The table below collects the band gaps for 8 crystals that contain carbon, computed with vdW-DF-cx in VASP 6.6.1. One thing to keep in mind is that the structures were relaxed beforehand with a different method, rVV10. Mean atomic mass is different: there is no calculation behind it, just the chemical formula.

| crystal | structure | band gap (eV) | mean atomic mass (u) |
|---|---|---|---|
| H4CN2O | P2_12_12 | 5.38 | 7.51 |
| Te4H6C13 | P-1 | 1.22 | 29.24 |
| H4CSN2 | P2_12_12 | 3.06 | 9.51 |
| TeH4CN2 | P2_12_12 | 1.95 | 21.46 |
| H4SeCN2 | P2_12_12 | 2.65 | 15.38 |
| Pb2Te5SeC | P3m1 | 0.00 | 127.04 |
| H6Se4C13 | P-1 | 1.50 | 20.79 |
| Ge2Te5SeC | P3m1 | 0.00 | 97.14 |

The 4 crystals that contain nitrogen have a mean band gap of 3.26 eV, and the rest a mean of 0.68 eV. There's a trend here: go to a higher mean atomic mass and the band gap tends to be smaller. Not every pair fits. With 21.46 u, TeH4CN2 has a higher mean atomic mass than H6Se4C13 (20.79 u), and still its band gap of 1.95 eV is larger than that of H6Se4C13, 1.50 eV.

So keep in mind that some of these crystals exist only on paper. Calculations of this kind cannot say whether all of them can be made.